# Calculated values of longitudinal speed of sound and shear modulus across crystals of four elements

The table that follows reports the longitudinal speed of sound and shear modulus of 10 crystals of four elements, each calculated with PBE in the unnamed plane-wave code.

\begin{tabular}{lrr}
\hline
crystal & longitudinal speed of sound (km/s) & shear modulus (GPa) \\
\hline
GaAuAsCl (I2\_12\_12\_1) & 2.92 & 13.6 \\
Zn2Cd4TeS5 (P3m1) & 4.10 & 19.6 \\
ZrHfSiGe (Pmma) & 4.45 & 37.6 \\
GaIn3As2P2 (R3m) & 4.45 & 30.7 \\
AlGa2InAs4 (Cm) & 4.65 & 35.0 \\
NbAlPb2O6 (Amm2) & 4.93 & 41.5 \\
Ga2InCuO4 (P-6m2) & 5.85 & 63.5 \\
ScAlIn2O6 (P-6m2) & 6.89 & 68.7 \\
YScInN3 (Imm2) & 6.92 & 95.0 \\
YScSi2O7 (C2) & 7.89 & 63.6 \\
\hline
\end{tabular}

Crystals with a higher shear modulus tend to have a higher longitudinal speed of sound as well. Compare ZrHfSiGe with AlGa2InAs4. The shear modulus is higher for ZrHfSiGe (37.6 GPa against 35.0 GPa), but the longitudinal speed of sound of ZrHfSiGe is lower (4.45 km/s against 4.65 km/s). Ga2InCuO4 and YScSi2O7 have nearly the same shear modulus (63.5 GPa and 63.6 GPa), but their longitudinal speed of sound differs clearly, at 5.85 km/s and 7.89 km/s. The mean shear modulus is 75.8 GPa among the 3 crystals that contain scandium and 34.5 GPa among the rest.